Crystals of space group Im-3m: calculated density and volume per atom

For each of 20 crystals of space group Im-3m, the density and volume per atom were calculated using PBE as implemented in VASP, and the results are collected in the following table.

| crystal | density (g/cm³) | volume per atom (Å³) |
|---|---|---|
| W4Si | 13.98 | 18.1 |
| Ag7B | 9.41 | 16.9 |
| TaTl6 | 7.92 | 42.2 |
| Zn4W | 6.92 | 21.4 |
| SrTe7 | 6.90 | 29.5 |
| GaIn3As4 | 6.72 | 22.1 |
| Pr4Hg | 6.55 | 38.8 |
| Zn3Cu | 6.41 | 16.8 |
| Zr7Cl | 6.24 | 22.4 |
| GaSn4 | 6.19 | 29.2 |
| Zr4F | 6.00 | 21.2 |
| Ti4W | 5.94 | 21.0 |
| Sn4P | 5.76 | 29.1 |
| La | 5.75 | 40.1 |
| Sb | 5.75 | 35.2 |
| Sr4Ir | 4.42 | 40.8 |
| Cs4Au | 3.07 | 78.8 |
| SiC4 | 3.01 | 8.4 |
| BeS4 | 2.73 | 16.7 |
| Rb4O | 2.70 | 44.0 |

No clear relation between the volume per atom and the density is apparent in this table. Densities are computed as the ratio of mean atomic mass (u) to volume per atom (Å³), multiplied by 1.6605 to give values in g/cm³. Although the volume per atom is nearly identical for Ag7B (16.9 Å³) and BeS4 (16.7 Å³), their densities differ markedly, at 9.41 g/cm³ and 2.73 g/cm³.